Crystals that contain oxygen: degree of spin polarisation near the Fermi level, maximum atomic spin moment and density of states near the Fermi level

Listed here are degree of spin polarisation near the Fermi level, maximum atomic spin moment and density of states near the Fermi level for 9 crystals that contain oxygen. They were obtained from calculations with SIESTA at the vdW-DF-cx level. The crystal structures had been relaxed with PBEsol before these calculations. The mean atomic mass is not a calculated quantity. It follows directly from the chemical formula.

```
crystal            degree of spin polarisation (%)  mean atomic mass (u)  max. spin moment of an atom (μB)  DOS within 0.2 eV of the Fermi level (states/eV per atom)
Fe2O3 (R-3c)                                    99                    32                               0.9                                                      0.787
Li2FeNiO4 (I-4m2)                               49                    24                               2.8                                                      0.613
FeRuBi2O6 (R3)                                  31                    67                               3.6                                                      0.613
La2AlFeO6 (R-3)                                 12                    46                               3.3                                                      0.599
VO2 (P4_2/mnm)                                  87                    28                               1.0                                                      0.492
Ca2FePbO6 (I4/m)                                58                    44                               2.1                                                      0.491
Mn2ZnO6 (P-31m)                                100                    30                               2.0                                                      0.389
CaTi3O6 (P4/mmm)                                73                    28                               1.6                                                      0.383
KLaZrRuO6 (F-43m)                               50                    47                               1.2                                                      0.315
```

- The maximum atomic spin moment ranges from 0.9 μB for Fe2O3 to 3.6 μB for FeRuBi2O6.
- The degree of spin polarisation near the Fermi level and the maximum atomic spin moment broadly move in opposite directions: a higher degree of spin polarisation near the Fermi level usually comes with a smaller maximum atomic spin moment.
- Mn2ZnO6 and VO2 do not follow this tendency. Mn2ZnO6 has the higher degree of spin polarisation near the Fermi level (100 % against 87 %), but its maximum atomic spin moment (2.0 μB) is larger than that of VO2 (1.0 μB).
- The mean maximum atomic spin moment is 2.5 μB over the 5 crystals that contain iron and 1.4 μB over all other entries.
- A similar degree of spin polarisation near the Fermi level does not imply a similar maximum atomic spin moment: Fe2O3 and Mn2ZnO6 have degrees of spin polarisation near the Fermi level of 99 % and 100 %, but maximum atomic spin moments of 0.9 μB and 2.0 μB.